Calculations with PBE in VASP gave the minimum direct gap, volume per atom and effective hole mass shown here for 8 crystals of space group R-3m that contain nitrogen.

| crystal | minimum direct gap (eV) | volume per atom (Å³) | hole mass (mₑ) |
|---|---|---|---|
| TaAgN2 | 1.22 | 13.668 | 0.334 |
| Y2Sc2Al3N7 | 1.31 | 11.115 | 0.411 |
| Al2Ga5N7 | 1.32 | 9.370 | 0.738 |
| Sc4GaN5 | 1.36 | 11.194 | 0.623 |
| Sc2In3N5 | 1.39 | 12.432 | 0.422 |
| Zr3Si3N8 | 1.56 | 11.085 | 0.644 |
| YSc2Ga2N5 | 1.62 | 11.445 | 0.629 |
| ZnSiN2 | 2.71 | 8.806 | 0.678 |

Crystals with a larger volume per atom tend to have a smaller effective hole mass. An exception is YSc2Ga2N5: its volume per atom is larger than that of Y2Sc2Al3N7 (11.445 Å³ against 11.115 Å³), but its effective hole mass is larger (0.629 mₑ against 0.411 mₑ). For Y2Sc2Al3N7 and Sc4GaN5, the volume per atom is 11.115 Å³ and 11.194 Å³ respectively, nearly the same, whereas the effective hole mass is 0.411 mₑ and 0.623 mₑ. Of all entries, TaAgN2 has the largest volume per atom, 13.668 Å³, and ZnSiN2 the smallest volume per atom, 8.806 Å³.